## Calculated volume per atom, band gap and lattice parameter c of crystals of space group Pmn2_1 that contain arsenic

The table below lists the volume per atom, band gap and lattice parameter c of 7 crystals of space group Pmn2_1 that contain arsenic, all calculated with LDA in CP2K.

<table>
<tr><th>crystal</th><th>volume per atom (Å³)</th><th>band gap (eV)</th><th>c (Å)</th></tr>
<tr><td>Zr2SiAs</td><td>17.50</td><td>0.000</td><td>5.204</td></tr>
<tr><td>Ga2AsP</td><td>20.91</td><td>1.016</td><td>5.498</td></tr>
<tr><td>Al2AsP</td><td>21.12</td><td>1.328</td><td>5.524</td></tr>
<tr><td>ZnNiAs2Te2</td><td>24.04</td><td>0.000</td><td>5.398</td></tr>
<tr><td>Ga2SbAs</td><td>24.94</td><td>0.000</td><td>5.819</td></tr>
<tr><td>Al2SbAs</td><td>25.20</td><td>0.871</td><td>5.840</td></tr>
<tr><td>In2AsP</td><td>26.24</td><td>0.000</td><td>5.933</td></tr>
</table>

On the whole, the volume per atom rises along with the lattice parameter c: where the lattice parameter c is larger, the volume per atom is usually larger too. Not every pair follows the trend. Compare Ga2AsP and ZnNiAs2Te2: the lattice parameter c is 5.498 Å for Ga2AsP and 5.398 Å for ZnNiAs2Te2, while the volume per atom is 20.91 Å³ and 24.04 Å³, so here the volume per atom is smaller for the crystal whose lattice parameter c is larger. Of all the crystals here, In2AsP has the largest lattice parameter c (5.933 Å), while Zr2SiAs has the smallest (5.204 Å).